## Maximum zone-centre phonon frequency without LO shift, volume per atom and minimum optical phonon frequency computed for crystals of two elements

Below are maximum zone-centre phonon frequency without LO shift, volume per atom and minimum optical phonon frequency of 13 crystals of two elements. All values were calculated in the unnamed plane-wave code with r2SCAN+D3(BJ).

```
crystal  structure  max. phonon at Γ, no LO shift (cm⁻¹)  volume per atom (Å³)  min. optical phonon at Γ (cm⁻¹)
MoO2           R3m                                   734                 11.22                            480.5
TiO2      I4_1/amd                                   637                 11.31                            142.8
SnF4          C2/c                                   546                 11.48                            122.6
GeC           P3m1                                   799                 11.80                             59.3
TaO2     CdI2 type                                   598                 12.46                            326.8
WS2       P6_3/mmc                                   444                 17.97                             25.7
MoSe2          R3m                                   354                 20.46                            171.1
WSe2      P6_3/mmc                                   311                 20.52                             22.5
ZrS3        P2_1/m                                   541                 20.81                             83.3
PtSe2    CdI2 type                                   228                 20.99                            176.8
InS       P6_3/mmc                                   296                 26.49                             20.3
NbTe2          R3m                                   239                 26.88                            100.8
InSe      P6_3/mmc                                   228                 29.68                             16.8
```

Of all entries, InSe has the largest volume per atom and MoO2 the smallest volume per atom, at 29.68 Å³ and 11.22 Å³. Crystals with a larger volume per atom mostly have a lower maximum zone-centre phonon frequency without LO shift. GeC is an exception: its volume per atom is larger than that of TiO2 (11.80 Å³ against 11.31 Å³), yet its maximum zone-centre phonon frequency without LO shift is higher (799 cm⁻¹ against 637 cm⁻¹).